The table below lists the mean nearest-neighbour distance, density and maximum zone-centre phonon frequency without LO shift of 7 crystals that contain tantalum, as calculated with MACE-MPA-0 in MACE.

| crystal | structure | mean nearest-neighbour distance (Å) | density (g/cm³) | max. phonon at Γ, no LO shift (cm⁻¹) |
|---|---|---|---|---|
| HfTi2TaO8 | Pm | 1.983 | 6.926 | 710 |
| Y2TaAsO8 | Cm | 1.956 | 6.205 | 796 |
| HfTa2Si6 | C222 | 2.594 | 8.744 | 371 |
| TaMoO4 | P2_1/c | 2.026 | 8.276 | 753 |
| Mg2ScTaO6 | Fm-3m | 2.154 | 4.746 | 903 |
| Zr2TiTaSi4 | Pmm2 | 2.632 | 6.513 | 348 |
| Ca2TaBiO6 | Fm-3m | 2.225 | 5.992 | 820 |

The densities roughly run against the maximum zone-centre phonon frequencies without LO shift, with the lower densities found mostly among the crystals of higher maximum zone-centre phonon frequency without LO shift. Compare TaMoO4 and Zr2TiTaSi4: the maximum zone-centre phonon frequency without LO shift is higher for TaMoO4 (753 cm⁻¹ against 348 cm⁻¹), whereas the density of TaMoO4 is higher (8.276 g/cm³ against 6.513 g/cm³). This does not follow the tendency. Of the crystals listed, Mg2ScTaO6 has the highest maximum zone-centre phonon frequency without LO shift, 903 cm⁻¹, and Zr2TiTaSi4 has the lowest maximum zone-centre phonon frequency without LO shift, 348 cm⁻¹.